# Films that contain gallium and their surface energy, mean nearest-neighbour distance and minimum direct gap

We calculated the surface energy, mean nearest-neighbour distance and minimum direct gap of 8 films that contain gallium at the PBE level with VASP. The values are listed in the table below.

\begin{tabular}{lrrrrr}
\hline
crystal & crystal structure & film & surface energy (J/m²) & mean nearest-neighbour distance (Å) & minimum direct gap (eV) \\
\hline
Ga2BiP(11-20) & R3m & 8.4 Å & 0.274 & 2.48 & 0.709 \\
GaIn2As3(11-20) & P3m1 & 8.6 Å & 0.427 & 2.57 & 0.864 \\
Al2Ga3Sb5(11-20) & R3m & 4.4 Å & 0.394 & 2.65 & 1.331 \\
GaAlP2(100) & P-4m2 & 13.6 Å & 0.825 & 2.36 & 1.460 \\
GaInP2(11-20) & R3m & 8.1 Å & 0.577 & 2.41 & 1.483 \\
Al3GaAs3P(010) & Cm & 8.0 Å & 0.697 & 2.41 & 1.492 \\
Al4GaAs5(11-20) & R3m & 4.1 Å & 0.540 & 2.42 & 1.995 \\
Ga2O3(100) & C2/m & 18.2 Å & 0.464 & 1.89 & 2.010 \\
\hline
\end{tabular}

Crystals with a larger minimum direct gap generally have a smaller mean nearest-neighbour distance, although the trend is not without exceptions. Al4GaAs5(11-20) and GaAlP2(100) depart from this trend: Al4GaAs5(11-20) has the larger minimum direct gap (1.995 eV against 1.460 eV), yet its mean nearest-neighbour distance is larger (2.42 Å against 2.36 Å). Al2Ga3Sb5(11-20) and Ga2BiP(11-20) also run counter to the trend: although the minimum direct gap of Al2Ga3Sb5(11-20) is larger (1.331 eV compared with 0.709 eV), its mean nearest-neighbour distance, at 2.65 Å, is larger than that of Ga2BiP(11-20), at 2.48 Å. Although the minimum direct gap is nearly identical for Al4GaAs5(11-20) (1.995 eV) and Ga2O3(100) (2.010 eV), their mean nearest-neighbour distances differ markedly, at 2.42 Å and 1.89 Å.